The 10 crystals of space group P-6m2 in the table below are compared by their lattice parameter a and formation energy, which were computed with SIESTA 5.4.2 at the PBEsol+D3(BJ) level. Unlike the other columns, the mean atomic mass was not calculated but taken from the formula of each crystal.

```
crystal   a (Å)  mean atomic mass (u)  formation energy (eV/atom)
Ga2SeS    3.651                  62.6                      -0.653
Ga2TeSe   3.898                  86.5                      -0.374
InSe      3.991                  96.9                      -0.445
Zn2BrCl3  4.197                  52.8                      -0.882
Mg2BrCl3  4.312                  39.1                      -1.729
Cd2BrCl3  4.490                  68.5                      -0.928
Ca2BrCl3  4.662                  44.4                      -2.356
NaCdCO3F  4.948                  30.6                      -1.755
KCdCO3F   4.998                  32.9                      -1.855
CsCdCO3F  5.073                  46.3                      -1.822
```

Crystals with a higher formation energy tend to have a smaller lattice parameter a, although this is a general tendency and not a strict rule. Not all crystals fit this pattern, as the case of CsCdCO3F and Ca2BrCl3 shows: the formation energy of CsCdCO3F is higher (-1.822 eV/atom against -2.356 eV/atom), while its lattice parameter a is larger (5.073 Å against 4.662 Å). The formation energy ranges from -2.356 eV/atom for Ca2BrCl3, which has the lowest formation energy, up to -0.374 eV/atom for Ga2TeSe, which has the highest formation energy. The 3 crystals that contain selenium have a mean formation energy of -0.491 eV/atom, compared with -1.618 eV/atom for the rest.